## Crystals with the rock-salt structure: Poisson's ratio, maximum zone-centre phonon frequency without LO shift and minimum direct gap

Below, 14 crystals with the rock-salt structure with their Poisson's ratio, maximum zone-centre phonon frequency without LO shift and minimum direct gap, each value calculated at the r2SCAN level in VASP.

```
crystal,Poisson's ratio,"max. phonon at Γ, no LO shift (cm⁻¹)",minimum direct gap (eV)
AgI,0.362,57.88,3.0
AgBr,0.399,82.70,3.2
BaTe,0.251,93.89,2.3
NaI,0.261,105.07,4.5
KBr,0.271,117.89,5.1
BaO,0.275,118.73,2.4
CsF,0.319,125.83,6.2
CdS,0.297,139.33,2.3
MgTe,0.224,145.01,2.8
KCl,0.257,147.36,5.8
KF,0.283,198.08,6.9
YN,0.198,205.85,1.0
CsH,0.226,401.60,2.7
KH,0.195,487.15,3.9
```

In most cases, the crystal with the higher Poisson's ratio has the lower maximum zone-centre phonon frequency without LO shift. CdS goes against this: its Poisson's ratio is higher than that of BaTe (0.297 against 0.251), yet its maximum zone-centre phonon frequency without LO shift is higher (139.33 cm⁻¹ against 93.89 cm⁻¹). Of all entries, AgBr has the highest Poisson's ratio, at 0.399. KH has the lowest, at 0.195.